**Mean nearest-neighbour distance and elastic constant C33 of crystals that contain gallium**

We report here the mean nearest-neighbour distance and elastic constant C33 of 10 crystals that contain gallium, as calculated at the PET-MAD-S 1.6 level in UPET.

```
crystal,mean nearest-neighbour distance (Å),C33 (GPa)
Al2GaIn2N5 (R3m),1.95,375
Al2Ga3BiN6 (P3m1),1.95,306
Al3Ga3As2N4 (P3m1),1.99,256
Al3Ga4As4N3 (R3m),2.12,216
Al2Ga4In6As9N3 (P3m1),2.36,149
Ga2In2SbAsP2 (P3m1),2.50,132
Ga3SbAs2 (I-4m2),2.50,93
AlGa4Sb5 (I-4m2),2.66,74
LaAlGaSb3 (P3m1),2.75,93
Ga2InBi3 (P3m1),2.78,78
```

The mean nearest-neighbour distance broadly decreases as the elastic constant C33 increases across the table. This tendency is not without exceptions. LaAlGaSb3 has a higher elastic constant C33 than AlGa4Sb5 (93 GPa against 74 GPa), yet its mean nearest-neighbour distance is larger (2.75 Å against 2.66 Å). Values of the elastic constant C33 range from 74 GPa for AlGa4Sb5 to 375 GPa for Al2GaIn2N5.